The formation energy, volume per atom and density of crystals of space group C222

For 13 crystals of space group C222 I calculated the formation energy, volume per atom and density with PET-OMat-S, running the calculations in UPET. The results are in the table that follows. The mean atomic mass is given by the formula and does not depend on the calculations.

```
crystal,formation energy (eV/atom),volume per atom (Å³),density (g/cm³),mean atomic mass (u)
PdPtSn8,-0.26,24.9,8.35,125.1
ZnFeSn8,0.03,24.1,7.36,107.1
GaAlAs2,-0.41,23.7,4.32,61.6
Na2Zn3GeAs4,-0.22,22.3,4.57,61.4
HfTiNb2Ge8,-0.39,16.8,8.19,82.8
Zr3TaSi8,-0.52,16.1,5.82,56.6
V2Zn5In,0.16,15.9,7.08,68.0
TaNb3Si8,-0.53,14.8,6.40,57.0
Ti2PdSi3,-0.50,14.7,5.40,47.7
Cr2MoGe6,0.06,14.6,8.01,70.6
TiVSi3Ge,-0.44,14.0,5.07,42.6
TiMo2Si6,-0.50,13.7,5.51,45.4
Cr2WSi6,-0.29,12.5,6.71,50.7
```

Of all the crystals here, PdPtSn8 has the largest volume per atom (24.9 Å³), while Cr2WSi6 has the smallest (12.5 Å³). A larger volume per atom usually goes with a higher mean atomic mass here. Zr3TaSi8 and Cr2MoGe6 go against this: with 16.1 Å³ against 14.6 Å³, Zr3TaSi8 has the larger volume per atom, while its mean atomic mass (56.6 u) is lower than that of Cr2MoGe6 (70.6 u). A further exception is GaAlAs2. Its volume per atom is larger than that of HfTiNb2Ge8 (23.7 Å³ against 16.8 Å³), yet its mean atomic mass is lower (61.6 u against 82.8 u). A similar volume per atom does not guarantee a similar mean atomic mass. ZnFeSn8 has 24.1 Å³ and GaAlAs2 has 23.7 Å³, but their mean atomic masses are 107.1 u and 61.6 u.